Calculations with r2SCAN in the unnamed code yield the c-axis phonon-limited resistivity at 300 K, basal-plane Drude plasma energy and mean nearest-neighbour distance of 9 crystals that contain aluminium, which the table collects. The mean atomic mass requires no calculation of the crystal. It follows from the formula alone.

| crystal | structure | mean atomic mass (u) | c-axis phonon-limited resistivity at 300 K (μΩ cm) | basal-plane Drude plasma energy (eV) | mean nearest-neighbour distance (Å) |
|---|---|---|---|---|---|
| Al2Cu | P-3m1 | 39 | 7.91 | 8.4 | 2.554 |
| Al3NiRhRu | P4mm | 57 | 8.29 | 4.7 | 2.530 |
| Al3PtRu2 | P4/mmm | 80 | 9.13 | 6.1 | 2.566 |
| TaAl3Ru2 | P4mm | 77 | 124.26 | 3.3 | 2.577 |
| AlCu | R-3m | 45 | 6.10 | 8.6 | 2.587 |
| TaAl5 | R32 | 53 | 10.44 | 3.8 | 2.738 |
| TiTaAlMo | P4mm | 88 | 36.30 | 3.0 | 2.750 |
| ScHfAl | P4/nmm | 83 | 111.98 | 3.0 | 2.941 |
| AlB2 | P6/mmm | 16 | 3.55 | 8.4 | 1.945 |

Among the crystals, 3 contain tantalum. Their basal-plane Drude plasma energies average 3.4 eV, those of the others 6.5 eV. On the whole, a higher c-axis phonon-limited resistivity at 300 K goes with a lower basal-plane Drude plasma energy. TaAl3Ru2 and TiTaAlMo depart from this pattern. The c-axis phonon-limited resistivity at 300 K is higher for TaAl3Ru2 (124.26 μΩ cm) than for TiTaAlMo (36.30 μΩ cm), yet the basal-plane Drude plasma energy of TaAl3Ru2, at 3.3 eV, is higher than the 3.0 eV found for TiTaAlMo.